## Films that contain gallium: minimum direct gap, ionisation energy and electron affinity

The minimum direct gap, ionisation energy and electron affinity in this table came from r2SCAN calculations run in GPAW, one for each of the 13 films that contain gallium. We did not relax the structures in these runs. That had been done beforehand with PBE.

| crystal | crystal structure | film | minimum direct gap (eV) | ionisation energy (eV) | electron affinity (eV) |
|---|---|---|---|---|---|
| Al2Ga2BiSbP2(11-20) | – | 8 Å, Bi at the surface | 1.35 | 4.993 | 3.65 |
| GaAs(110) | zinc blende | 18.3 Å | 1.02 | 5.183 | 4.16 |
| Ga2BAs3(100) | Imm2 | 7.6 Å | 0.84 | 5.187 | 4.35 |
| LiGaAsI(11-20) | R3m | 6.2 Å | 1.11 | 5.212 | 4.10 |
| AlGaInAs3(010) | Imm2 | 10.4 Å | 1.31 | 5.239 | 4.15 |
| AlGaSbP(11-20) | P3m1 | 8.3 Å | 1.47 | 5.306 | 3.84 |
| AlGa5As6(010) | Cm | 6.1 Å | 0.86 | 5.402 | 4.77 |
| Ga5SbAs4(010) | Cm | 4.1 Å | 1.91 | 5.418 | 3.76 |
| GaP(10-10) | wurtzite | 13.4 Å | 1.82 | 5.499 | 3.84 |
| GaIn2As2P(11-20) | P3m1 | 4.2 Å | 2.10 | 5.525 | 3.55 |
| Al3Ga2As3P2(100) | Imm2 | 8.0 Å | 1.54 | 5.647 | 4.10 |
| Ga5AsP4(100) | Imm2 | 3.9 Å | 2.18 | 5.809 | 3.63 |
| Al3GaAs3P(010) | Cm | 4.0 Å | 2.42 | 5.905 | 3.65 |

When we lined up minimum direct gap against electron affinity, the crystals with a larger minimum direct gap mostly had a smaller electron affinity, though not in every case. One exception was GaP(10-10) against Al2Ga2BiSbP2(11-20). GaP(10-10) had the larger minimum direct gap (1.82 eV against 1.35 eV), yet its electron affinity was larger, 3.84 eV against 3.65 eV.

Likewise, when we put Al3GaAs3P(010) next to GaIn2As2P(11-20), Al3GaAs3P(010) had the larger minimum direct gap at 2.42 eV compared with 2.10 eV, but for electron affinity it was the other way round from what the trend suggested, with 3.65 eV for Al3GaAs3P(010) being larger than 3.55 eV for GaIn2As2P(11-20). For electron affinity, the range ran from 3.55 eV for GaIn2As2P(11-20) up to 4.77 eV for AlGa5As6(010). We grouped together the 7 crystals that contain phosphorus. Their electron affinity averaged 3.75 eV, while the other crystals averaged 4.21 eV.